### A comparison of volumes per atom among crystals that contain indium

The table below lists the volumes per atom of 18 crystals that contain indium, calculated with PBEsol in Quantum ESPRESSO 7.5. Unlike the other columns, the mean atomic mass comes from the formula alone, not from the calculations.

| crystal | mean atomic mass (u) | volume per atom (Å³) |
|---|---|---|
| Sc3AlInN5 (R3m) | 34.7 | 10.86 |
| ScZn2GaIn2O8 (Pm) | 43.1 | 12.06 |
| Mn3InAuO8 (Cm) | 46.5 | 11.01 |
| Ga3InN4 (Pm-3m) | 47.5 | 10.31 |
| GaIn3N4 (Pc) | 58.8 | 14.30 |
| AlIn3P4 (Pmmm) | 61.9 | 19.78 |
| Ta2InCuO6 (R32) | 63.6 | 11.97 |
| Li2LaIn (Heusler) | 66.9 | 21.73 |
| Al2In2As3P (Pmm2) | 67.4 | 24.64 |
| Ga4In2As3P3 (Cm) | 68.9 | 23.03 |
| GaIn3As2P2 (Pm) | 78.2 | 25.37 |
| In5SbP2N2 (R3m) | 78.6 | 22.53 |
| Ga2InAs3 (Cmc2_1) | 79.8 | 24.44 |
| AlIn3As4 (I-42m) | 83.9 | 26.72 |
| InNi (CsCl type) | 86.8 | 14.95 |
| Ga3In2Sb5 (R3m) | 104.8 | 30.87 |
| AlIn3Sb4 (I-42m) | 107.3 | 33.02 |
| GaInTe3 (P6_3/mmc) | 113.5 | 31.44 |

On the whole, the larger the volume per atom, the higher the mean atomic mass. Al2In2As3P goes against the trend when set beside InNi. Its volume per atom is larger, 24.64 Å³ against 14.95 Å³, while its mean atomic mass is lower, 67.4 u against 86.8 u. If we split the table into crystals that contain oxygen and those that do not, the 3 in the first group have a mean volume per atom of 11.68 Å³ and the rest a mean of 22.27 Å³.